**Crystals of space group C2/c that contain nitrogen: computed band gap, volume per atom and lattice parameter c**

This table holds 6 crystals of space group C2/c that contain nitrogen. Its columns give the band gap, volume per atom and lattice parameter c. All values came from PBE calculations in the unnamed plane-wave code. PBE tends to overestimate volumes a little. The densities are then a little too low.

```
crystal	band gap (eV)	volume per atom (Å³)	c (Å)
Mg3Al2N4	2.67	11.09	5.4859
ScAlGaN3	2.00	9.98	5.2362
ScGaInN3	1.51	11.51	5.4924
YScGaN3	0.98	12.21	5.7108
YScAlN3	0.60	11.76	5.6163
TiNb2N3	0.00	10.41	5.3234
```

Sorted by volume per atom, the crystals stood in exactly the same order as sorted by lattice parameter c. There was no exception.